Films that contain copper: mean nearest-neighbour distance and surface energy

The table below lists the mean nearest-neighbour distance and surface energy of 14 films that contain copper, and every value in it was calculated with PET-OMat-S in UPET.

| crystal | crystal structure | film | mean nearest-neighbour distance (Å) | surface energy (J/m²) |
|---|---|---|---|---|
| AlCuTe2(110) | I-42d | 4.3 Å | 2.5563 | 0.3 |
| CuAg2Sn(100) | Pmmn | 4.6 Å | 2.7911 | 0.6 |
| Cu2SnBi(11-20) | P-6m2 | 8.5 Å | 2.6326 | 0.7 |
| SrNiCuAs2(100) | I-4m2 | 8.3 Å | 2.5134 | 0.8 |
| Al5Cu3Ag2(010) | C2/m | 4.1 Å | 2.5213 | 1.0 |
| Al2Cu(101) | I4/mcm | 5.6 Å | 2.4903 | 1.1 |
| Al6Ni2CuPt(11-20) | P3m1 | 6.1 Å | 2.4442 | 1.4 |
| Cu4Pd(010) | I4/m | 7.3 Å | 2.5497 | 1.6 |
| NiCu3(110) | Pmmm | 8.2 Å | 2.4904 | 1.6 |
| AlCoCu(110) | I4mm | 6.0 Å | 2.4310 | 1.7 |
| CoCu5Pt(010) | Cm | 5.2 Å | 2.4288 | 1.7 |
| FeCu4(10-11) | R-3m | 4.4 Å | 2.4370 | 1.7 |
| Nb2Al3Cu(10-10) | P6_3/mmc | 8.8 Å | 2.6032 | 1.9 |
| CoCu(11-20) | WC type | 4.9 Å | 2.3679 | 2.0 |

Of all the crystals listed, CoCu(11-20) has the highest surface energy (2.0 J/m²) and AlCuTe2(110) the lowest (0.3 J/m²). As a rule of thumb for this table, a higher surface energy mostly comes with a smaller mean nearest-neighbour distance, even if not every pair of crystals follows it. The comparison of Nb2Al3Cu(10-10) with Al2Cu(101) goes against the trend. Although Nb2Al3Cu(10-10) has the higher surface energy of the two, 1.9 J/m² rather than 1.1 J/m², its mean nearest-neighbour distance is larger: 2.6032 Å against 2.4903 Å. The mean surface energy is 1.8 J/m² for the 3 crystals that contain cobalt and 1.2 J/m² for the crystals that remain.